Table of outward shift of the neighbours, defect formation energy and maximum shift of a host atom for point defects in crystals that contain calcium

For 11 point defects in crystals that contain calcium, the table gives outward shift of the neighbours, defect formation energy and maximum shift of a host atom as calculated with PET-OMat-S in UPET 0.3.1.

```
crystal     crystal structure                                                               defect  mean outward shift of neighbours (Å)  defect formation energy (eV)  max. shift of a host atom (Å)
CaZrPt6                P4/mmm                 Pt vacancy (next to 8 Pt and 4 Zr), cell of 31 atoms                                −0.048                         1.795                           0.06
Ca3As2P                 P-62m                                   As-on-P antisite, cell of 36 atoms                                 0.062                         0.115                           0.06
CaGe2                    R-3m                                         Ca vacancy, cell of 23 atoms                                −0.012                         2.405                           0.09
SrCa                   P4/mmm                                         Ca vacancy, cell of 31 atoms                                 0.004                         0.818                           0.09
CaCd3              Cu3Au type                                         Cd vacancy, cell of 31 atoms                                 0.045                         0.636                           0.15
CaF2                   I4/mmm  Ca vacancy, +1% biaxial strain in the (001) plane, cell of 23 atoms                                 0.184                        13.421                           0.18
CaGa2P2              P6_3/mmc                                          P vacancy, cell of 29 atoms                                −0.223                         2.598                           0.22
CaRh2             cubic Laves                                         Ca vacancy, cell of 23 atoms                                −0.036                         3.296                           0.24
SrCa6Pb                P4/mmm                                         Pb vacancy, cell of 31 atoms                                 0.088                         2.326                           0.34
Ca4Al6SO12              I-43m                                         Al vacancy, cell of 45 atoms                                 0.091                        12.362                           0.55
CaSO4                  P6_222                                         Ca vacancy, cell of 35 atoms                                 0.048                        10.626                           0.60
```

As a rule, where the defect formation energy is higher, the maximum shift of a host atom is larger too. Compare the Ca vacancy in CaF2 with the Pb vacancy in SrCa6Pb: defect formation energy 13.421 eV against 2.326 eV, maximum shift of a host atom 0.18 Å against 0.34 Å. The defect formation energy of the Ca vacancy in CaF2 is higher, and still its maximum shift of a host atom is smaller. The tendency also fails for the Pt vacancy in CaZrPt6 and the Cd vacancy in CaCd3: with 1.795 eV against 0.636 eV, the Pt vacancy in CaZrPt6 has a higher defect formation energy, while its maximum shift of a host atom of 0.06 Å is smaller than the Cd vacancy in CaCd3's 0.15 Å.